Calculated densities of states near the Fermi level for crystals that contain cobalt

The values of densities of states near the Fermi level shown here for 13 crystals that contain cobalt were obtained from calculations with LDA, run in GPAW. Before these calculations, all structures were relaxed with r2SCAN. The mean atomic mass in the table comes from the formula of each crystal rather than from the calculations.

<table>
<tr><th>crystal</th><th>structure</th><th>mean atomic mass (u)</th><th>DOS within 0.2 eV of the Fermi level (states/eV per atom)</th></tr>
<tr><td>Co4PtGe</td><td>P-6m2</td><td>84</td><td>1.33</td></tr>
<tr><td>Nb2Co3Mo</td><td>R-3m</td><td>76</td><td>1.20</td></tr>
<tr><td>NbCo6Mo</td><td>P4/mmm</td><td>68</td><td>1.00</td></tr>
<tr><td>TiCo6Mo</td><td>P-6m2</td><td>62</td><td>0.96</td></tr>
<tr><td>TaVCo6</td><td>P-6m2</td><td>73</td><td>0.95</td></tr>
<tr><td>CoTe</td><td>NiAs type</td><td>93</td><td>0.83</td></tr>
<tr><td>LiCoAs</td><td>P4/nmm</td><td>47</td><td>0.78</td></tr>
<tr><td>Ti2Co3PtSi2</td><td>Pm</td><td>65</td><td>0.78</td></tr>
<tr><td>TiAl4Co2</td><td>Cm</td><td>39</td><td>0.64</td></tr>
<tr><td>Al4Co2Ni</td><td>Cm</td><td>41</td><td>0.59</td></tr>
<tr><td>Mg2Co3Cu3C2</td><td>P-4m2</td><td>44</td><td>0.57</td></tr>
<tr><td>FeCo2Si6</td><td>P-3m1</td><td>38</td><td>0.50</td></tr>
<tr><td>CoNiSiGe</td><td>Pm</td><td>55</td><td>0.35</td></tr>
</table>

Crystals with a higher mean atomic mass tend to have a higher density of states near the Fermi level as well, though not in every case. A departure from this pattern is seen for CoNiSiGe and TiAl4Co2. Their mean atomic masses are 55 u and 39 u, so CoNiSiGe has the higher mean atomic mass, but the densities of states near the Fermi level are 0.35 states/eV per atom and 0.64 states/eV per atom, so the density of states near the Fermi level of CoNiSiGe is lower. Of all the entries, Co4PtGe reaches the highest density of states near the Fermi level and CoNiSiGe the lowest, with 1.33 states/eV per atom and 0.35 states/eV per atom respectively.